Crystals that contain titanium: computed density, longitudinal speed of sound and shear modulus

Listed here are the density, longitudinal speed of sound and shear modulus of 8 crystals that contain titanium. All values were obtained from rigid-ion Morse calculations run in LAMMPS.

| crystal | structure | density (g/cm³) | longitudinal speed of sound (km/s) | shear modulus (GPa) |
|---|---|---|---|---|
| Ca2TiSnO6 | R3 | 4.43 | 7.27 | 68 |
| Sr2ZrTiO6 | P4/mbm | 5.20 | 7.51 | 97 |
| TiSnO4 | I-4m2 | 5.18 | 7.33 | 75 |
| BaCa2Ti3O9 | Cmmm | 4.71 | 7.94 | 94 |
| Zr2TiSiO8 | I-4m2 | 4.59 | 8.63 | 83 |
| TiSiO4 | Fmmm | 1.87 | 8.33 | 23 |
| Ti2AlCuO6 | R3 | 4.93 | 7.74 | 81 |
| TiGe4SnO12 | C2 | 4.50 | 6.51 | 59 |

A higher shear modulus mostly goes together with a higher density in this table. An exception is found for BaCa2Ti3O9 and TiSnO4: BaCa2Ti3O9 has the higher shear modulus of the two (94 GPa against 75 GPa), yet its density is lower (4.71 g/cm³ against 5.18 g/cm³). The lowest density is obtained for TiSiO4 (1.87 g/cm³) and the highest density for Sr2ZrTiO6 (5.20 g/cm³).